### Minimum direct gaps of crystals of two elements

Calculations with G0W0@PBE in VASP 6.6.1 gave the minimum direct gaps of 13 crystals of two elements shown in the table. Crystal structures were relaxed with PBEsol before these calculations. The mean atomic mass listed for each crystal follows directly from its formula.

| crystal | structure | minimum direct gap (eV) | mean atomic mass (u) |
|---|---|---|---|
| WO3 | P6/mmm | 1.9 | 58 |
| BaS3 | P-42_1m | 2.6 | 58 |
| BaC2 | I4/mmm | 4.1 | 54 |
| SrF2 | fluorite | 10.3 | 42 |
| PdAs2 | C2/c | 0.9 | 85 |
| HfO2 | Pa-3 | 6.1 | 70 |
| GeC | P6_3mc | 4.2 | 42 |
| LiCl | CsCl type | 7.4 | 21 |
| Ca2Si | Pnma | 0.6 | 36 |
| Si7Ge | P-43m | 0.8 | 34 |
| Li3P | P6_3/mmc | 3.0 | 13 |
| SiTe2 | I-42d | 1.9 | 94 |
| TiO2 | Pa-3 | 2.9 | 27 |

Of all entries, SrF2 has the largest minimum direct gap, at 10.3 eV, and Ca2Si the smallest, at 0.6 eV. In this table, mean atomic mass does not follow minimum direct gap in any clear way. The 3 crystals that contain silicon have a mean minimum direct gap of 1.1 eV. For the others, the mean is 4.3 eV.